### Crystals that contain gallium: formation energy and transverse speed of sound

For 16 crystals that contain gallium, the formation energy and transverse speed of sound were computed at the PET-OMAD-S level with UPET 0.3.1. The results are collected in the table.

```
crystal              formation energy (eV/atom)  transverse speed of sound (km/s)
Sc4GaN5 (C2/m)                            -1.69                             5.296
AlGaH6 (Imma)                              0.11                             4.010
V3Ga3N8 (P-6)                             -0.59                             3.073
Al3Ga3As5N (P31m)                         -0.43                             2.987
AlGa2As2N (I-4m2)                         -0.21                             2.897
AlGaSbP (Cm)                              -0.25                             2.786
Al3Ga3Sb2As3P (Cm)                        -0.29                             2.777
Al2Ga2SbAs3 (Pmm2)                        -0.29                             2.731
GaAs (Pa-3)                               -0.19                             2.571
CaAl2GaAs (P3m1)                          -0.41                             2.544
AlGaInAs3 (Imm2)                          -0.30                             2.481
Zr2GaSb (Amm2)                            -0.67                             2.429
GaInS2 (Pmn2_1)                           -0.56                             2.160
GaCdCu (Pmmm)                              0.01                             1.966
GaCu3N (Pm-3m)                             0.24                             1.885
Sc3Al3Ga2As8 (Cmm2)                       -0.51                             1.776
```

Of all entries, the formation energy is highest for GaCu3N (0.24 eV/atom) and lowest for Sc4GaN5 (-1.69 eV/atom). The values in the table give no indication of a clear link between the formation energy and the transverse speed of sound.